## Table of substitution energy, distance to the site's neighbours and change in volume per atom for gallium-doped crystals

The table below gives the substitution energy, distance to the site's neighbours and change in volume per atom of 10 gallium-doped crystals, calculated with r2SCAN+rVV10 in the unnamed plane-wave code.

```
crystal     crystal structure                      defect  substitution energy (eV)  mean distance to neighbours (Å)  change in volume (%)
GeSb2Te3S                 R3m  Ga-doped, cell of 28 atoms                    -0.200                             2.76                -0.842
MgPbTeSe                  R3m  Ga-doped, cell of 28 atoms                     0.989                             3.09                -1.494
MgZn2Hg3O6               P3m1  Ga-doped, cell of 36 atoms                    -1.725                             1.88                -0.085
Si                       Ia-3  Ga-doped, cell of 64 atoms                     0.356                             2.43                 0.030
MnCo2Si               Heusler  Ga-doped, cell of 32 atoms                     0.942                             2.46                 0.483
MoS2                 P6_3/mmc  Ga-doped, cell of 24 atoms                     4.873                             2.44                 1.390
PbO2                     Pa-3  Ga-doped, cell of 24 atoms                    -0.206                             2.03                -3.278
Al6C3N2                  R-3m  Ga-doped, cell of 44 atoms                     1.258                             1.93                 0.242
Al2PbO4                  Ama2  Ga-doped, cell of 42 atoms                     3.074                             1.83                 0.521
ZrSiO4               I4_1/amd  Ga-doped, cell of 36 atoms                     6.373                             1.79                 1.961
```

There is a general tendency for the substitution energy to be higher where the change in volume per atom is larger. This does not hold for Ga-doped MgZn2Hg3O6 and Ga-doped MgPbTeSe. The change in volume per atom of Ga-doped MgZn2Hg3O6 is larger, at -0.085 % against -1.494 %, but its substitution energy is lower, at -1.725 eV against 0.989 eV.

The mean change in volume per atom is -1.417 % for the 3 crystals that contain lead, against 0.454 % for the rest. At 1.961 %, the change in volume per atom of Ga-doped ZrSiO4 is the largest in the table. That of Ga-doped PbO2, at -3.278 %, is the smallest. I have treated the defects as neutral, and the energies are stated relative to the pure elements, with which atoms are exchanged.